Table of entropy at 298 K, melting point and elastic constant C11 for crystals with the zinc-blende structure

The table lists the entropy at 298 K, melting point and elastic constant C11 of 7 crystals with the zinc-blende structure, calculated with r2SCAN in VASP. Melting was simulated with a machine-learned potential, and the result corrected to r2SCAN.

| crystal | entropy at 298 K (J/(K·mol of atoms)) | melting point (K) | C11 (GPa) |
|---|---|---|---|
| HgTe | 54.39 | 805.51 | 50.4 |
| CdTe | 47.60 | 1274.77 | 51.7 |
| InAs | 38.39 | 1287.58 | 82.3 |
| MgTe | 37.62 | 1486.00 | 48.9 |
| GaAs | 32.13 | 1524.11 | 115.9 |
| AlAs | 26.52 | 1950.97 | 117.6 |
| GaP | 25.44 | 1740.69 | 141.0 |

The entropy at 298 K and the elastic constant C11 tend to move in opposite directions. Where the entropy at 298 K is higher, the elastic constant C11 is mostly lower. Compare CdTe and MgTe. The entropy at 298 K is 47.60 J/(K·mol of atoms) for CdTe and 37.62 J/(K·mol of atoms) for MgTe, and the elastic constant C11 is 51.7 GPa for CdTe and 48.9 GPa for MgTe. The crystal with the higher entropy at 298 K thus has the higher elastic constant C11, against the tendency. For AlAs 117.6 GPa, GaAs 115.9 GPa, InAs 82.3 GPa, where one element moves down its group, each step lowers the elastic constant C11.